## Progress table: band gaps of crystals of space group P2

I have now computed band gaps for 6 crystals of space group P2 with r2SCAN, running GPAW, and the results are collected in the following table. The crystal structures used here had already been relaxed with PBE before I ran these calculations. The column of mean atomic mass is derived from the formula of each crystal rather than calculated.

```
crystal	band gap (eV)	mean atomic mass (u)
Zr2TiMoSi8	0.0	46
TiSiO4	4.3	23
InCu3O2	0.0	56
Li2ZnSi2O6	4.5	21
HfSiGeS6	1.8	52
SiGePbS6	0.5	56
```

- I split the table: the mean band gap is 2.9 eV for the 3 crystals that contain oxygen and 0.8 eV for the remaining ones.
- Broadly, a crystal with a higher mean atomic mass has a smaller band gap in these results.
- The trend does not hold for SiGePbS6 and Zr2TiMoSi8. Although the mean atomic mass of SiGePbS6 is higher (56 u compared with 46 u), its band gap of 0.5 eV is larger than the 0.0 eV of Zr2TiMoSi8.